The rows hold 6 crystals of space group C2/m. Their volume per atom, degree of spin polarisation near the Fermi level and density are calculated values, obtained with PBE in VASP 6.6.1.

| crystal | volume per atom (Å³) | degree of spin polarisation (%) | density (g/cm³) |
|---|---|---|---|
| MnO | 10.59 | 8.94 | 5.563 |
| Co2Cu | 11.25 | 62.38 | 8.929 |
| Fe3Co2 | 11.48 | 54.94 | 8.257 |
| Fe3Ni2Pt | 12.24 | 48.01 | 10.858 |
| Co2Pd | 12.55 | 74.32 | 9.890 |
| Fe4NiPtIr2 | 12.96 | 3.41 | 13.799 |

The highest degree of spin polarisation near the Fermi level belongs to Co2Pd (74.32 %), and the lowest degree of spin polarisation near the Fermi level to Fe4NiPtIr2 (3.41 %). No clear link between density and degree of spin polarisation near the Fermi level appears here. Of the crystals, 3 contain cobalt. Their mean degree of spin polarisation near the Fermi level is 63.88 %, against 20.12 % for the others.